## Table of volume per atom, formation energy and maximum zone-centre phonon frequency without LO shift for crystals that contain hafnium

With PET-OMat-S in UPET, the volume per atom, formation energy and maximum zone-centre phonon frequency without LO shift were calculated for 11 crystals that contain hafnium, and the table collects the results.

```
crystal	structure	volume per atom (Å³)	formation energy (eV/atom)	max. phonon at Γ, no LO shift (cm⁻¹)
HfTi2N3	I4/mmm	10.44	-1.783	587
ZrHf4N5	R-3m	11.75	-1.813	513
Zr5Hf2CN6	Cm	12.14	-1.717	589
HfTiTa2Si8	P2	14.94	-0.480	403
Hf2CoPt3Si4	P-4m2	15.33	-0.749	544
Hf4Mo2BN	P-3m1	16.06	-0.377	575
Hf4Pt7Ge6	Im-3m	17.05	-0.643	228
HfGaAu	half-Heusler	20.49	-0.501	167
MgHfTlAg	F-43m	20.94	0.053	194
Ba2HfSe2S2	I4/mmm	29.27	-1.892	324
Ba3Mg2Hf3Bi10	Amm2	30.93	-0.208	197
```

The volume per atom ranges from 10.44 Å³ for HfTi2N3 to 30.93 Å³ for Ba3Mg2Hf3Bi10. A larger volume per atom mostly goes with a lower maximum zone-centre phonon frequency without LO shift. An exception is Hf4Mo2BN: its volume per atom is larger than that of ZrHf4N5 (16.06 Å³ against 11.75 Å³), yet its maximum zone-centre phonon frequency without LO shift is higher (575 cm⁻¹ against 513 cm⁻¹).